## Computed effective hole mass and density: crystals of space group P-3m1

WC calculations in SIESTA give the effective hole mass and density shown below for 7 crystals of space group P-3m1.

\begin{tabular}{lrr}
\hline
crystal & hole mass (mₑ) & density (g/cm³) \\
\hline
MgPb2Br6 & 1.4 & 5.6 \\
CaMg2Sb2 & 0.2 & 3.9 \\
Sr2CaSe3 & 0.4 & 4.4 \\
RbLiCu2Te2 & 0.2 & 5.5 \\
KLiCu2Te2 & 0.2 & 5.2 \\
Sr3HfTi2O9 & 1.2 & 6.1 \\
MgZn5O6 & 1.1 & 6.5 \\
\hline
\end{tabular}

The density spans from 3.9 g/cm³ for CaMg2Sb2 to 6.5 g/cm³ for MgZn5O6. Broadly, a crystal with a larger effective hole mass also has a higher density. This does not hold for MgPb2Br6 and MgZn5O6. Although MgPb2Br6 has the larger effective hole mass (1.4 mₑ against 1.1 mₑ), its density of 5.6 g/cm³ is lower than the 6.5 g/cm³ of MgZn5O6.

Such calculations do not establish that each crystal can be made, and some of them exist only on paper.